This memo covers 8 crystals of space group Immm that contain boron. Their formation energy and lattice parameter a come from PET-MAD-S 1.6 calculations run in UPET and are given in the table that follows. The mean atomic mass is listed for reference only. It is taken from the formula and was not calculated.

```
crystal    formation energy (eV/atom)   a (Å)  mean atomic mass (u)
MoB4                            -0.19  2.9572                    28
V3B4                            -0.89  2.9608                    28
Sc2InB2N5                       -0.16  2.8540                    30
NbVB4                           -0.75  3.0393                    31
MgHfB4                          -0.63  3.1154                    41
WB4                             -0.19  2.9390                    45
ZrHfB4                          -1.08  3.1469                    52
Ta3B4                           -0.84  3.1409                    84
```

In most rows, a higher formation energy is paired with a smaller lattice parameter a. Treat this as a tendency, not a rule. When MgHfB4 and V3B4 are compared, the tendency is reversed: MgHfB4 has the higher formation energy, -0.63 eV/atom against -0.89 eV/atom, yet its lattice parameter a is larger, 3.1154 Å against 2.9608 Å. Of the crystals listed, Sc2InB2N5 has the highest formation energy (-0.16 eV/atom) and ZrHfB4 has the lowest formation energy (-1.08 eV/atom).